## Computed values for crystals of space group P4/mmm: Debye temperature, shear modulus, minimum optical phonon frequency and elastic constant C33

Below, the Debye temperature, shear modulus, minimum optical phonon frequency and elastic constant C33 of 11 crystals of space group P4/mmm are shown. These values were obtained from SevenNet-l3i5 calculations in SevenNet.

```
crystal     elastic Debye temperature (K)  shear modulus (GPa)  min. optical phonon at Γ (cm⁻¹)  C33 (GPa)
SrZrAl2O6                          700.25                112.5                             −225     353.31
Sr2CaHf3O9                         494.65                 91.5                             −127     345.53
Ba2TiRuO6                          497.89                 82.2                             −212     259.00
Sc2TiAlO6                          678.93                 81.9                             −343     342.94
BaSrTa2O6                          403.24                 69.0                               61     345.50
BaTaAsO2                           367.42                 66.1                             −253     247.40
TaCo2Rh                            306.51                 58.9                               63     250.26
Fe3Pd2                             325.83                 49.8                               40     287.62
TiTaRu2                            274.48                 47.6                              −91     300.92
V2MnFe                             348.61                 41.2                              105     300.67
CdPbF4                             232.25                 20.9                               74     132.87
```

The minimum optical phonon frequency ranges from −343 cm⁻¹ for Sc2TiAlO6 to 105 cm⁻¹ for V2MnFe. When the crystals are compared, a higher minimum optical phonon frequency is usually matched by a lower shear modulus. Against this tendency, the shear modulus of Sr2CaHf3O9 (91.5 GPa) is higher than that of BaTaAsO2 (66.1 GPa), although Sr2CaHf3O9 has a higher minimum optical phonon frequency (−127 cm⁻¹ against −253 cm⁻¹). Averaged over the 6 crystals that contain oxygen, the minimum optical phonon frequency is −183 cm⁻¹. Averaged over the others, it is 38 cm⁻¹.

Negative values in the table stand for imaginary frequencies. Where such a value appears, the structure is not stable in the form given.